Table of outward shift of the neighbours and maximum shift of a host atom for point defects in crystals that contain chlorine

Calculations with PET-OMat-S, run in UPET, provide the outward shift of the neighbours and maximum shift of a host atom of the 10 point defects in crystals that contain chlorine below.

```
crystal    crystal structure                                                               defect  mean outward shift of neighbours (Å)  max. shift of a host atom (Å)
CrClO                      –                                  Cl vacancy, sheet, cell of 23 atoms                                   0.0                          0.087
ZrNCl                      –                                   N vacancy, sheet, cell of 23 atoms                                   0.0                          0.106
Ca2AsCl                 P3m1                                         As vacancy, cell of 35 atoms                                   0.0                          0.138
MgCl2               P4_2/mnm  Cl vacancy, −1% biaxial strain in the (001) plane, cell of 23 atoms                                  -0.1                          0.148
Tl2WCl6                Fm-3m                                   W-on-Tl antisite, cell of 36 atoms                                  -0.2                          0.166
CdCl2                      –                                  Cd vacancy, sheet, cell of 35 atoms                                   0.2                          0.175
LuBi2ClO4             P4/mmm                                         Bi vacancy, cell of 31 atoms                                   0.2                          0.192
NaAgCl2                 P2/m                           Na vacancy (site 2 of 2), cell of 23 atoms                                   0.1                          0.218
Na2MnCl4                Pbam                           Cl vacancy (4-fold site), cell of 27 atoms                                   0.4                          0.460
Cd2AgCCl                P4mm                                         Cd vacancy, cell of 29 atoms                                   0.3                          0.666
```

The table places the Cl vacancy in Na2MnCl4 at the top in outward shift of the neighbours with 0.4 Å and the W-on-Tl antisite in Tl2WCl6 at the bottom with -0.2 Å. Crystals with a larger outward shift of the neighbours tend to have a larger maximum shift of a host atom as well, though not in every case. One exception involves the Cl vacancy in CrClO and the W-on-Tl antisite in Tl2WCl6. The outward shift of the neighbours of the Cl vacancy in CrClO (0.0 Å) exceeds that of the W-on-Tl antisite in Tl2WCl6 (-0.2 Å), while its maximum shift of a host atom (0.087 Å) is smaller than that of the W-on-Tl antisite in Tl2WCl6 (0.166 Å).